The following table gathers 7 films that contain titanium, together with their electron affinity, mean nearest-neighbour distance and minimum direct gap as calculated at the LDA level in CP2K 2026.2.

| crystal | crystal structure | film | electron affinity (eV) | mean nearest-neighbour distance (Å) | minimum direct gap (eV) |
|---|---|---|---|---|---|
| TiSnO4(010) | Cmmm | 13.3 Å | 5.777 | 1.938 | 1.85 |
| TiO2(010) | Pbca | 9.3 Å | 5.641 | 1.835 | 2.56 |
| Ti2SeO3(101) | – | 10 Å, Se at the surface | 5.637 | 1.919 | 0.90 |
| TiSnS4(110) | Imma | 10.0 Å | 5.469 | 2.357 | 0.76 |
| TiSiO4(100) | Cmmm | 6.2 Å | 4.943 | 1.740 | 3.46 |
| KLaTi2O6(100) | I-42m | 10.9 Å | 4.184 | 1.978 | 2.38 |
| ZrTiO4(001) | P2/c | 5.2 Å | 3.420 | 1.895 | 2.93 |

As a rule, though not without exceptions, the crystals whose mean nearest-neighbour distance is larger are those whose minimum direct gap is smaller. You can see an exception in KLaTi2O6(100) and Ti2SeO3(101): KLaTi2O6(100) has the larger mean nearest-neighbour distance of the two, 1.978 Å compared with 1.919 Å, and still its minimum direct gap (2.38 eV) is larger than that of Ti2SeO3(101) (0.90 eV). The mean nearest-neighbour distance is largest for TiSnS4(110), at 2.357 Å, and smallest for TiSiO4(100), at 1.740 Å.